### Table of outward shift of the neighbours and maximum shift of a host atom for zinc vacancies

I calculated the outward shift of the neighbours and maximum shift of a host atom for 10 zinc vacancies with PET-MAD-S 1.6, using UPET, and list the results below.

```
crystal,crystal structure,defect,mean outward shift of neighbours (Å),max. shift of a host atom (Å)
MgZnSeS,P3m1,"Zn vacancy (next to 3 S and 1 Se), cell of 47 atoms",-0.02,0.19
ScZn12,I4/mmm,"Zn vacancy (14-fold site), cell of 25 atoms",-0.02,0.07
ZnS,R3m,"Zn vacancy (site 5 of 5), cell of 39 atoms",-0.03,0.10
Sc2ZnAl,Heusler,"Zn vacancy, cell of 31 atoms",-0.04,0.04
Zn3Al2Pt3,Pm,"Zn vacancy (next to 3 Al, 6 Pt and 4 Zn), cell of 31 atoms",-0.04,0.20
MgZnTe2,P3m1,"Zn vacancy, cell of 35 atoms",-0.09,0.23
ZnCdTe2,P3m1,"Zn vacancy, cell of 35 atoms",-0.11,0.30
Zn2Hg3Te4Se,R3m,"Zn vacancy (next to 4 Te), cell of 29 atoms",-0.12,0.33
ZnGeAs2,I-42d,"Zn vacancy, cell of 31 atoms",-0.21,0.22
ZnGeSb2,I-42d,"Zn vacancy, cell of 31 atoms",-0.26,0.27
```

I see a general tendency for the maximum shift of a host atom to decrease as the outward shift of the neighbours increases. The Zn vacancy in MgZnSeS goes against this. Its outward shift of the neighbours is larger than that of the Zn vacancy in Sc2ZnAl (-0.02 Å against -0.04 Å), yet its maximum shift of a host atom is larger (0.19 Å against 0.04 Å).